# Notes on maximum atomic spin moments of crystals that contain tellurium

The table below lists the maximum atomic spin moments of 7 crystals that contain tellurium, which I calculated with WC in SIESTA. Structure relaxation was done earlier, with PBE. The mean atomic mass in the table is not a calculated result. It follows from the formula.

| crystal | structure | max. spin moment of an atom (μB) | mean atomic mass (u) |
|---|---|---|---|
| Fe2TeSe | P-6m2 | 2.48 | 79.6 |
| Cr2NiTe4 | C2/m | 3.22 | 96.2 |
| MnNiTe2 | P-3m1 | 3.85 | 92.2 |
| MnNiTeSe | P3m1 | 3.91 | 80.1 |
| CrTe | NiAs type | 4.02 | 89.8 |
| MnZnTeSe | P3m1 | 4.45 | 81.7 |
| MnCdTeSe | P3m1 | 4.50 | 93.5 |

I get the largest maximum atomic spin moment for MnCdTeSe, at 4.50 μB, and the smallest maximum atomic spin moment for Fe2TeSe, at 2.48 μB. Set side by side, the maximum atomic spin moments and mean atomic masses of these crystals show no clear pattern. Taking only the 4 crystals that contain manganese, I get a mean maximum atomic spin moment of 4.18 μB, against 3.24 μB for all other entries.

I keep in mind that calculations like these say nothing about whether each crystal can be made, and some exist only on paper.